Table of crystals of space group P3m1 with minimum direct gap and volume per atom

We calculated the minimum direct gap and volume per atom of 17 crystals of space group P3m1. The method was rSCAN. The calculations ran in VASP 6.6.1. Unlike the other values, the mean atomic mass is fixed by the formula.

```
crystal    mean atomic mass (u)  minimum direct gap (eV)  volume per atom (Å³)
GaAlP2                    39.66                    2.102                 20.35
Ga3AsN4                   42.51                    0.676                 12.48
In3As2P                   87.55                    0.300                 27.51
AlGaInN3                  42.26                    1.133                 12.39
Al3As2P                   43.63                    2.701                 22.01
ScGaInN3                  45.25                    2.220                 11.14
ZnCdO2                    52.45                    0.406                 14.01
TiSi2GeO8                 25.39                    5.103                 19.41
AlGaInSb3                 96.13                    0.164                 31.17
AlInSbAs                  84.62                    0.300                 28.93
La5AlO9                   57.70                    3.271                 15.19
NaPTeSe                   65.13                    0.263                 31.70
GaInP2                    61.62                    1.013                 22.91
Al3SbAs2                  58.76                    1.136                 24.99
Ga3As2P                   65.00                    1.248                 21.91
Ga2InAs3                  79.84                    0.237                 24.68
ScAlInN3                  38.13                    2.662                 10.75
```

The minimum direct gap and the mean atomic mass tend to move in opposite directions. There may be exceptions. Not every pair follows the trend. For La5AlO9, the minimum direct gap is 3.271 eV and the mean atomic mass is 57.70 u. For AlGaInN3, they are 1.133 eV and 42.26 u. So La5AlO9 has the larger minimum direct gap but the higher mean atomic mass.